## A look at effective hole mass, mean nearest-neighbour distance, formation energy and band gap in crystals of space group P1

The table below lists the effective hole mass, mean nearest-neighbour distance, formation energy and band gap of 11 crystals of space group P1, all calculated with r2SCAN in VASP 6.6.1.

```
crystal       hole mass (mₑ)  mean nearest-neighbour distance (Å)  formation energy (eV/atom)  band gap (eV)
Rb2Au2I3Cl3            0.196                                 2.63                       -1.07          0.435
Zn2Sn2SbAsP2           0.107                                 2.46                       -0.20          0.500
ZnCdSn2As2P2           0.111                                 2.47                       -0.22          0.532
Al3Ga2InSb6            0.156                                 2.67                       -0.23          0.861
Cs4Te3Se3              1.661                                 3.04                       -0.99          1.001
Ga4Te5Se               0.308                                 2.54                       -0.45          1.127
Zn3CdHg2S6             0.353                                 2.39                       -0.68          1.338
Zn4TeSe2S              0.324                                 2.42                       -0.77          1.350
Ga2TeSe2               0.366                                 2.43                       -0.59          1.570
Al2Ga4AsP5             0.323                                 2.37                       -0.57          1.834
Zn4PC4N7               1.772                                 1.44                       -0.11          2.971
```

No crystal in the table exceeds the effective hole mass of Zn4PC4N7, at 1.772 mₑ, and none falls below that of Zn2Sn2SbAsP2, at 0.107 mₑ. Look down the table and a trend appears: crystals whose effective hole mass is larger usually have a band gap that is larger. Cs4Te3Se3 and Al2Ga4AsP5 go against this trend. Cs4Te3Se3 has the larger effective hole mass (1.661 mₑ against 0.323 mₑ), yet its band gap is smaller, at 1.001 eV against 1.834 eV. Rb2Au2I3Cl3 and ZnCdSn2As2P2 break the pattern too: Rb2Au2I3Cl3 has the larger effective hole mass (0.196 mₑ against 0.111 mₑ), yet its band gap is smaller than that of ZnCdSn2As2P2 (0.435 eV against 0.532 eV).